**Formation energy, density and volume per atom of crystals of space group P-3m1 that contain carbon**

For 10 crystals of space group P-3m1 that contain carbon, the formation energy, density and volume per atom were computed at the PET-MAD-S 1.6 level with UPET. The table gives the results. Unlike the other columns, the mean atomic mass comes from the formula and not from the calculations.

| crystal | formation energy (eV/atom) | density (g/cm³) | volume per atom (Å³) | mean atomic mass (u) |
|---|---|---|---|---|
| Nb3CN2 | -1.0011 | 7.91 | 11.149 | 53.1 |
| ZrTi2C3 | -1.0026 | 5.50 | 11.215 | 37.2 |
| TaNb2C3 | -0.7096 | 9.89 | 11.268 | 67.1 |
| ZrNb2C3 | -0.8325 | 7.34 | 11.801 | 52.2 |
| Nb3C2 | -0.6354 | 7.67 | 13.113 | 60.5 |
| Nb4Si2CN | -0.7047 | 6.84 | 13.778 | 56.7 |
| TiNbAlC | -0.7362 | 5.25 | 14.227 | 44.9 |
| Zr3C2 | -0.8802 | 6.18 | 16.003 | 59.5 |
| Si3C | 0.8760 | 2.40 | 16.617 | 24.1 |
| Rb2PtC2 | -0.1912 | 5.02 | 25.803 | 78.0 |

- As the density grows, the volume per atom tends to fall, though not in every case.
- Nb3C2 and ZrTi2C3 go against this tendency. Nb3C2 has the higher density (7.67 g/cm³ against 5.50 g/cm³), yet its volume per atom, 13.113 Å³, is larger than that of ZrTi2C3, 11.215 Å³.
- Despite the larger volume per atom, the density of Nb3C2 exceeds that of ZrTi2C3, because the mean atomic mass of Nb3C2 is 60.5 u while that of ZrTi2C3 is 37.2 u.
- The 6 crystals that contain niobium have a mean volume per atom of 12.556 Å³, the others one of 17.410 Å³.